Results for single layers: ionisation energy, electron affinity and band gap

Here we summarize PBE calculations in VASP of the ionisation energy, electron affinity and band gap for 7 single layers.

<table>
<tr><th>crystal</th><th>ionisation energy (eV)</th><th>electron affinity (eV)</th><th>band gap (eV)</th></tr>
<tr><td>Mo3Te2Se4</td><td>5.080</td><td>3.78</td><td>1.30</td></tr>
<tr><td>PbSb2Te4</td><td>5.157</td><td>4.39</td><td>0.77</td></tr>
<tr><td>SiAs</td><td>5.412</td><td>3.70</td><td>1.71</td></tr>
<tr><td>Zr2PtSe3S3</td><td>5.615</td><td>4.88</td><td>0.74</td></tr>
<tr><td>GeS2</td><td>5.683</td><td>4.28</td><td>1.40</td></tr>
<tr><td>PtSn2S6</td><td>6.351</td><td>4.85</td><td>1.50</td></tr>
<tr><td>H3OF</td><td>8.833</td><td>1.77</td><td>7.06</td></tr>
</table>

In this table, H3OF has the largest band gap, at 7.06 eV, and Zr2PtSe3S3 the smallest, at 0.74 eV. The band gap and the electron affinity tend to move in opposite directions, so a larger band gap usually comes with a smaller electron affinity. The trend does not hold for PtSn2S6 and Mo3Te2Se4. With 1.50 eV against 1.30 eV, PtSn2S6 has the larger band gap, and still its electron affinity, at 4.85 eV, is larger than that of Mo3Te2Se4, at 3.78 eV.